Below are the substitution energy, change in volume per atom and maximum gap near the Fermi level of 6 point defects in crystals that contain indium, all calculated in the unnamed code at the PBE level.

| crystal | crystal structure | defect | substitution energy (eV) | change in volume (%) | max. gap near the Fermi level (eV) |
|---|---|---|---|---|---|
| Sc2GaInO6 | Cm | F-doped, cell of 30 atoms | 0.4 | 3.541 | 2.3 |
| GaInO3 | C2/m | Ge-doped, cell of 30 atoms | 1.3 | 1.472 | 1.2 |
| Y3In2N5 | R-3m | Zn-doped, cell of 30 atoms | 1.3 | -0.834 | 1.6 |
| InCuO2 | R-3m | Co-doped, cell of 28 atoms | 2.3 | -2.825 | 0.3 |
| Al3Ga2InN6 | P1 | Mn-doped, cell of 36 atoms | 3.4 | 0.648 | 0.7 |
| AlInO3 | P6_3/mmc | Ge-doped, cell of 30 atoms | 4.9 | 2.280 | 1.6 |

F-doped Sc2GaInO6 has the largest change in volume per atom in the table, 3.541 %, and Co-doped InCuO2 the smallest, -2.825 %. In most pairs of crystals, the one with the larger maximum gap near the Fermi level also has the larger change in volume per atom. Zn-doped Y3In2N5 goes against this: its maximum gap near the Fermi level is larger than that of Ge-doped GaInO3 (1.6 eV against 1.2 eV), yet its change in volume per atom is smaller (-0.834 % against 1.472 %). The 3 crystals that contain gallium average 1.887 % in change in volume per atom, the others -0.460 %. Defects are neutral, and the pure elements serve as the source and sink of atoms.